Below, 12 crystals of space group R-3m are listed together with their density of states near the Fermi level, formation energy and mean nearest-neighbour distance. All values were computed in VASP 6.6.1 with PBEsol.

| crystal | DOS within 0.2 eV of the Fermi level (states/eV per atom) | formation energy (eV/atom) | mean nearest-neighbour distance (Å) |
|---|---|---|---|
| YZrAg6 | 0.771 | -0.124 | 2.84 |
| K4CuP2 | 0.553 | -0.248 | 2.80 |
| K4PbP2 | 0.936 | -0.099 | 3.03 |
| TiMo3N4 | 0.550 | -0.740 | 2.12 |
| NiRuW4 | 1.007 | 0.825 | 2.49 |
| Zn4CdNiAu2 | 0.312 | -0.136 | 2.57 |
| Hf2Nb3C5 | 0.303 | -0.819 | 2.24 |
| Zr4VC5 | 0.309 | -0.785 | 2.27 |
| IrRuSi4 | 0.403 | -0.440 | 2.45 |
| MgZrBi2 | 0.432 | -0.198 | 2.99 |
| Hf2V3N5 | 0.667 | -1.442 | 2.11 |
| AgIr | 1.280 | 0.361 | 2.73 |

AgIr and Hf2Nb3C5 mark the two ends of the density of states near the Fermi level range, at 1.280 states/eV per atom and 0.303 states/eV per atom respectively. Formation energy and density of states near the Fermi level are positively correlated in this set: crystals whose formation energy is higher mostly have a higher density of states near the Fermi level. One exception concerns Zn4CdNiAu2 and Hf2V3N5. The formation energy is higher for Zn4CdNiAu2 (-0.136 eV/atom) than for Hf2V3N5 (-1.442 eV/atom), whereas the density of states near the Fermi level is lower for Zn4CdNiAu2 (0.312 states/eV per atom) than for Hf2V3N5 (0.667 states/eV per atom).